The table below gives the maximum zone-centre phonon frequency without LO shift, mean nearest-neighbour distance and minimum optical phonon frequency of 20 crystals that contain hafnium. I calculated all values with SevenNet-0 in SevenNet.

\begin{tabular}{lrrrr}
\hline
crystal & structure & max. phonon at Γ, no LO shift (cm⁻¹) & mean nearest-neighbour distance (Å) & min. optical phonon at Γ (cm⁻¹) \\
\hline
HfSiGe2O8 & P3 & 1086 & 1.71 & -78.0 \\
HfSi2GeO8 & Immm & 922 & 1.84 & 70.1 \\
HfGeO4 & I4\_1/a & 727 & 1.85 & 121.6 \\
HfWSiGeO8 & Imm2 & 797 & 1.87 & 70.4 \\
Hf2GeSnO8 & Cm & 871 & 1.93 & -41.1 \\
SrHfTi2O6 & P4/mmm & 766 & 2.08 & -187.8 \\
HfTiCrN3 & Imm2 & 506 & 2.09 & 118.0 \\
HfSnPb2O6 & R3m & 751 & 2.14 & -88.6 \\
ZrHfPb2O6 & I4mm & 780 & 2.15 & -58.9 \\
HfNb2VN4 & P2/m & 537 & 2.17 & -125.8 \\
HfTa2Nb2N5 & I4mm & 675 & 2.19 & 50.5 \\
ZrHf2O6 & Immm & 634 & 2.20 & 85.7 \\
ZrHfMoN3 & P3m1 & 481 & 2.22 & 23.1 \\
HfNbPb2O6 & P4/mmm & 606 & 2.23 & -81.1 \\
Hf3Mo3C2N4 & P-3m1 & 588 & 2.25 & 45.9 \\
HfNiRuSi2 & I-4m2 & 499 & 2.45 & 99.2 \\
Hf2TiTaSi4 & Pm & 382 & 2.54 & 76.1 \\
HfMnCo & Imma & 238 & 2.54 & 71.4 \\
ZrHf2TiSi4 & Pm & 363 & 2.57 & 88.8 \\
MgHf2Ti & Pmm2 & 211 & 3.03 & 27.6 \\
\hline
\end{tabular}

The mean nearest-neighbour distance ranges from 1.71 Å for HfSiGe2O8 to 3.03 Å for MgHf2Ti. Where one crystal has a higher maximum zone-centre phonon frequency without LO shift than another, its mean nearest-neighbour distance is in most cases smaller. Compared with HfTiCrN3, HfTa2Nb2N5 has a higher maximum zone-centre phonon frequency without LO shift, 675 cm⁻¹ against 506 cm⁻¹. Its mean nearest-neighbour distance, however, is larger: 2.19 Å for HfTa2Nb2N5 and 2.09 Å for HfTiCrN3. ZrHfPb2O6 and HfGeO4 also depart from the tendency. Although the maximum zone-centre phonon frequency without LO shift of ZrHfPb2O6 is higher, at 780 cm⁻¹ compared with 727 cm⁻¹ for HfGeO4, its mean nearest-neighbour distance (2.15 Å) is larger than that of HfGeO4 (1.85 Å). Negative entries in this table of phonon frequencies denote imaginary frequencies, and they show that the structure is not stable as given. These calculations say nothing about whether every crystal listed can be made, and some exist only on paper.